## Calculated ionisation energy and minimum direct gap of films that contain nitrogen

The table below gives the ionisation energy and minimum direct gap of 7 films that contain nitrogen. I calculated all values with PBE+D3(BJ) in Quantum ESPRESSO. All structures had first been relaxed using PBEsol.

| crystal | crystal structure | film | ionisation energy (eV) | minimum direct gap (eV) |
|---|---|---|---|---|
| InN(10-10) | wurtzite | 12.3 Å | 5.1 | 0.212 |
| GaInSbN(11-20) | P3m1 | 7.7 Å | 4.5 | 0.358 |
| In3As2N(100) | Imm2 | 8.0 Å | 5.0 | 0.820 |
| InAlN2(11-20) | P3m1 | 8.3 Å | 5.3 | 1.034 |
| Ga2PN(11-20) | P3m1 | 7.0 Å | 5.3 | 1.130 |
| GaN(110) | zinc blende | 11.1 Å | 5.7 | 1.633 |
| Si3N4(0001) | P6_3/m | 7.3 Å | 5.8 | 1.959 |

A larger minimum direct gap usually goes together with a higher ionisation energy in this table. The tendency does not hold for GaInSbN(11-20) and InN(10-10). The minimum direct gap is 0.358 eV for GaInSbN(11-20) and 0.212 eV for InN(10-10), so it is larger for GaInSbN(11-20), whereas the ionisation energy of GaInSbN(11-20) (4.5 eV) is lower than that of InN(10-10) (5.1 eV). The mean ionisation energy is 5.0 eV for the 4 crystals that contain indium and 5.6 eV for the others.